### Crystals that contain nickel and their calculated elastic constant C11, elastic constant C12, maximum zone-centre phonon frequency without LO shift and elastic constant C44

PBE calculations with VASP 6.6.1 were performed for 9 crystals that contain nickel, and the resulting elastic constant C11, elastic constant C12, maximum zone-centre phonon frequency without LO shift and elastic constant C44 are given in the table.

| crystal | C11 (GPa) | C12 (GPa) | max. phonon at Γ, no LO shift (cm⁻¹) | C44 (GPa) |
|---|---|---|---|---|
| HfNiF6 (Fm-3m) | 201 | 29 | 659 | 18.5 |
| GaCd2Ni3 (P4/mmm) | 148 | 108 | 210 | 73.7 |
| NiPd (P4/mmm) | 266 | 111 | 237 | 103.9 |
| NiCu2 (fluorite) | 123 | 112 | 252 | 14.4 |
| Al3NiRu (I4mm) | 248 | 129 | 411 | 95.9 |
| NbAl2Ni (I-4m2) | 181 | 147 | 360 | 46.9 |
| BeNi (CsCl type) | 250 | 149 | 480 | 136.9 |
| Ni3Pd (Cu3Au type) | 256 | 149 | 257 | 109.9 |
| TaNi2Ru (P4/mmm) | 342 | 215 | 252 | 147.4 |

Among the crystals listed, TaNi2Ru exhibits the highest elastic constant C44, at 147.4 GPa, while NiCu2 exhibits the lowest, at 14.4 GPa. As a general tendency, crystals whose elastic constant C44 is higher also have a higher elastic constant C11. An exception is provided by GaCd2Ni3 and HfNiF6: GaCd2Ni3 has the higher elastic constant C44 (73.7 GPa against 18.5 GPa), yet its elastic constant C11 is lower (148 GPa against 201 GPa).